# Computed c-axis product of resistivity and mean free path, c-axis Drude plasma energy and minimum optical phonon frequency of crystals of space group P6/mmm

Using GPAW 26.7.0 and PBE, the c-axis product of resistivity and mean free path, c-axis Drude plasma energy and minimum optical phonon frequency were calculated for 6 crystals of space group P6/mmm. The results are tabulated below.

\begin{tabular}{lrrr}
\hline
crystal & c-axis product of resistivity and mean free path (×10⁻¹⁶ Ω m²) & c-axis Drude plasma energy (eV) & min. optical phonon at Γ (cm⁻¹) \\
\hline
HfB2 & 22.64 & 4.583 & 438 \\
YB2 & 14.48 & 4.760 & 347 \\
MgB2 & 10.60 & 6.798 & 332 \\
VB2 & 6.30 & 6.527 & 470 \\
TaB2 & 5.66 & 9.252 & 401 \\
ScB2 & 11.42 & 5.298 & 415 \\
\hline
\end{tabular}

The largest c-axis product of resistivity and mean free path in the table belongs to HfB2 (22.64 ×10⁻¹⁶ Ω m²), and the smallest to TaB2 (5.66 ×10⁻¹⁶ Ω m²). There is a general tendency for the c-axis Drude plasma energy to decrease as the c-axis product of resistivity and mean free path increases, with some departures from it. One departure concerns MgB2 and VB2. The c-axis product of resistivity and mean free path is 10.60 ×10⁻¹⁶ Ω m² for MgB2 and 6.30 ×10⁻¹⁶ Ω m² for VB2, while the c-axis Drude plasma energy is 6.798 eV and 6.527 eV respectively, so the c-axis Drude plasma energy of MgB2 is higher despite the larger c-axis product of resistivity and mean free path.